Crystals that contain oxygen and their calculated Poisson's ratio, shear modulus and maximum atomic spin moment

All Poisson's ratio, shear modulus and maximum atomic spin moment values for the 13 crystals that contain oxygen below were calculated in the unnamed plane-wave code at the PBEsol level.

```json
[
  {"crystal": "Mn2AlAgO4", "structure": "I-42m", "Poisson's ratio": 0.44, "shear modulus (GPa)": 15, "max. spin moment of an atom (μB)": 4.08},
  {"crystal": "Sr2ScMnO5F", "structure": "Pmmm", "Poisson's ratio": 0.24, "shear modulus (GPa)": 91, "max. spin moment of an atom (μB)": 2.34},
  {"crystal": "Ba2TiFeO6", "structure": "P4/mmm", "Poisson's ratio": 0.23, "shear modulus (GPa)": 107, "max. spin moment of an atom (μB)": 2.58},
  {"crystal": "Ba2GaOsO6", "structure": "Fm-3m", "Poisson's ratio": 0.28, "shear modulus (GPa)": 87, "max. spin moment of an atom (μB)": 1.23},
  {"crystal": "Li2MnO2", "structure": "Immm", "Poisson's ratio": 0.26, "shear modulus (GPa)": 57, "max. spin moment of an atom (μB)": 2.49},
  {"crystal": "Ba2TlRuO6", "structure": "Fm-3m", "Poisson's ratio": 0.31, "shear modulus (GPa)": 59, "max. spin moment of an atom (μB)": 1.63},
  {"crystal": "Mg2VO3", "structure": "C2/m", "Poisson's ratio": 0.22, "shear modulus (GPa)": 118, "max. spin moment of an atom (μB)": 2.00},
  {"crystal": "Sr3Zr2RuO9", "structure": "P-3m1", "Poisson's ratio": 0.28, "shear modulus (GPa)": 88, "max. spin moment of an atom (μB)": 1.05},
  {"crystal": "CaCo2O6", "structure": "P-31m", "Poisson's ratio": 0.31, "shear modulus (GPa)": 53, "max. spin moment of an atom (μB)": 1.12},
  {"crystal": "Ba2Fe2H2Se2O", "structure": "I4/mmm", "Poisson's ratio": 0.27, "shear modulus (GPa)": 32, "max. spin moment of an atom (μB)": 3.25},
  {"crystal": "LiCuO2", "structure": "R-3m", "Poisson's ratio": 0.27, "shear modulus (GPa)": 71, "max. spin moment of an atom (μB)": 0.91},
  {"crystal": "Ga2CuO4", "structure": "spinel", "Poisson's ratio": 0.38, "shear modulus (GPa)": 46, "max. spin moment of an atom (μB)": 0.61},
  {"crystal": "MgVO2", "structure": "C2/m", "Poisson's ratio": 0.23, "shear modulus (GPa)": 110, "max. spin moment of an atom (μB)": 1.95}
]
```

The Poisson's ratio is highest for Mn2AlAgO4, at 0.44, and lowest for Mg2VO3, at 0.22. The shear modulus and the Poisson's ratio tend to move in opposite directions: where the shear modulus is higher, the Poisson's ratio is mostly lower. This is not without exceptions. Ba2TlRuO6, whose shear modulus of 59 GPa is higher than that of Ba2Fe2H2Se2O (32 GPa), has a Poisson's ratio of 0.31, which is higher than the 0.27 of Ba2Fe2H2Se2O.